## Results for crystals of three elements: mean nearest-neighbour distance and formation energy

The table lists mean nearest-neighbour distance and formation energy for 9 crystals of three elements, calculated with SevenNet-0 in SevenNet 0.13.0. The mean atomic mass depends only on the formula of a crystal and is therefore not part of the calculated results.

```
crystal            mean nearest-neighbour distance (Å)  mean atomic mass (u)  formation energy (eV/atom)
MgSiO3 (Pnma)                                     1.85                    20                      −2.631
Ga2SbP3 (I-4m2)                                   2.43                    59                      −0.188
CaNi2As2 (I4/mmm)                                 2.53                    61                      −0.685
TiReGe (P-62m)                                    2.58                   102                      −0.469
Cu2AgRu (P3m1)                                    2.59                    84                       0.283
LaClO (P4/nmm)                                    2.67                    63                      −3.237
Al4NiAg3 (R-3m)                                   2.71                    61                      −0.119
Ca3SbAs (Pm-3m)                                   2.98                    63                      −0.920
Sn2TeSe (R-3m)                                    3.08                   111                      −0.383
```

The highest formation energy in the table belongs to Cu2AgRu (0.283 eV/atom), the lowest to LaClO (−3.237 eV/atom). In this table, mean atomic mass and formation energy show no clear relation to each other.